This data set contains 9 crystals of three elements. For each, MACE 0.3.16 with MACE-MPA-0+D3(BJ) provides the calculated formation energy and volume per atom.

| crystal | structure | formation energy (eV/atom) | volume per atom (Å³) |
|---|---|---|---|
| AlIn2As3 | Cc | -0.2547 | 26.5 |
| CdGeI4 | Pm | -0.7842 | 35.4 |
| KLiS2 | P6_3/mmc | -0.8847 | 22.1 |
| Zn3Sn5O8 | P4mm | -1.3628 | 16.8 |
| Na4IrO4 | I4/m | -1.4483 | 13.2 |
| SiGeO4 | P6_3mc | -2.3116 | 19.1 |
| NaTaO3 | Cmcm | -2.8623 | 11.9 |
| ScGaO3 | R32 | -2.8805 | 10.8 |
| ZrHfO4 | Pnc2 | -3.6590 | 12.5 |

The formation energy and the volume per atom tend to rise together: a higher formation energy usually comes with a larger volume per atom. Compare AlIn2As3 with CdGeI4: AlIn2As3 has a higher formation energy (-0.2547 eV/atom against -0.7842 eV/atom), and still its volume per atom is smaller (26.5 Å³ against 35.4 Å³). The formation energy ranges from -3.6590 eV/atom for ZrHfO4 to -0.2547 eV/atom for AlIn2As3.